Table of formation energy and degree of spin polarisation near the Fermi level for crystals that contain iron

The formation energy and degree of spin polarisation near the Fermi level of 19 crystals that contain iron were calculated with PBEsol, using GPAW 26.7.0, and are collected in the table.

| crystal | structure | formation energy (eV/atom) | degree of spin polarisation (%) |
|---|---|---|---|
| In8CdFe | C222 | 0.111 | 28.8 |
| La2FeO4 | I4/mmm | -2.712 | 41.0 |
| Fe6CoGe | P4/mmm | -0.069 | 29.7 |
| FeCoNi | Amm2 | 0.033 | 50.2 |
| TaFeSi2Pb2 | C2/m | 0.330 | 24.2 |
| FeCoB2 | Pmc2_1 | -0.434 | 63.6 |
| In2FeCu4Mo | R-3m | 0.256 | 25.9 |
| FeNi6Sb | P4/mmm | -0.117 | 49.2 |
| Fe3Pb2 | R-3m | 0.263 | 1.9 |
| NaFeBi2O6 | R3 | -1.204 | 71.9 |
| LiFeSe2 | I4_1/amd | -0.491 | 68.6 |
| Fe7Co | P2/m | 0.004 | 27.8 |
| FeNiRu2 | C2/m | 0.145 | 3.9 |
| FeCo3 | P4/mmm | 0.035 | 59.4 |
| Fe2Ni5 | C2/m | -0.032 | 65.9 |
| Fe2Co5Ni3 | P3m1 | 0.041 | 50.3 |
| InFe2Co4Si | R-3m | -0.172 | 35.0 |
| FeCoPt | C2/m | -0.036 | 61.2 |
| FeCoB2 | P2_1/m | -0.431 | 67.4 |

The highest degree of spin polarisation near the Fermi level belongs to NaFeBi2O6 (71.9 %) and the lowest to Fe3Pb2 (1.9 %). There is a general tendency for the formation energy to decrease as the degree of spin polarisation near the Fermi level increases. Compare Fe2Ni5 with La2FeO4: the degree of spin polarisation near the Fermi level is 65.9 % and 41.0 % respectively, so Fe2Ni5 has the higher degree of spin polarisation near the Fermi level, yet its formation energy is higher (-0.032 eV/atom against -2.712 eV/atom).